Listed below are 11 sheets that contain zirconium together with their layer spacing and density of states near the Fermi level, as calculated with PBE+D3(BJ) in GPAW.

| crystal | form | layer spacing (Å) | DOS within 0.2 eV of the Fermi level (states/eV per atom) |
|---|---|---|---|
| ZrTiBr2 | parallel, Br over Br | 9.72 | 0.597 |
| ZrMo2S6 | 2 layers | 5.86 | 0.588 |
| ZrSnTe4 | 2 layers | 6.61 | 0.356 |
| ZrTaS4 | 2 layers | 5.76 | 0.354 |
| ZrHfNbS6 | 2 layers | 5.75 | 0.342 |
| ZrTe2 | 4 layers | 6.55 | 0.335 |
| ZrHfTaS6 | 2 layers | 5.78 | 0.312 |
| ZrTeSe | 4 layers | 6.34 | 0.254 |
| ZrSnSe4 | 2 layers | 6.09 | 0.218 |
| ZrHfTe2S2 | 2 layers | 6.25 | 0.200 |
| ZrHf2Te3Se3 | 2 layers | 6.43 | 0.186 |

The density of states near the Fermi level spans a range from 0.186 states/eV per atom for ZrHf2Te3Se3 to 0.597 states/eV per atom for ZrTiBr2. No clear connection between the density of states near the Fermi level and the layer spacing emerges from these data.

Averaged over the 3 crystals that contain selenium, the density of states near the Fermi level is 0.219 states/eV per atom, compared with 0.386 states/eV per atom for the remaining ones. With a density of states near the Fermi level of 0.597 states/eV per atom for ZrTiBr2 and 0.588 states/eV per atom for ZrMo2S6, the two crystals are close in this respect, but their layer spacing values of 9.72 Å and 5.86 Å are clearly apart.